The following table gathers 6 crystals of the WC type that contain tantalum, together with their density and lattice parameter c as calculated at the PET-MAD-S 1.6 level in UPET. The mean atomic mass in the table is not a result of the calculations, since it follows directly from the chemical formula.

\begin{tabular}{lrrr}
\hline
crystal & density (g/cm³) & mean atomic mass (u) & c (Å) \\
\hline
TiTa & 10.613 & 114.4 & 4.827 \\
TaP & 11.201 & 106.0 & 3.318 \\
TaAs & 12.246 & 127.9 & 3.484 \\
TaCu & 13.355 & 122.2 & 4.520 \\
TaC & 13.866 & 96.5 & 2.854 \\
TaN & 15.077 & 97.5 & 2.870 \\
\hline
\end{tabular}

The lattice parameter c ranges from 2.854 Å for TaC up to 4.827 Å for TiTa. As a rule, though not without exceptions, the crystals whose mean atomic mass is higher are also those whose lattice parameter c is larger. Contrary to this tendency, TaAs has a higher mean atomic mass than TiTa (127.9 u against 114.4 u), while its lattice parameter c is smaller (3.484 Å against 4.827 Å). Going down the group in TaN 2.870 Å, TaP 3.318 Å, TaAs 3.484 Å, the lattice parameter c increases from one member to the next.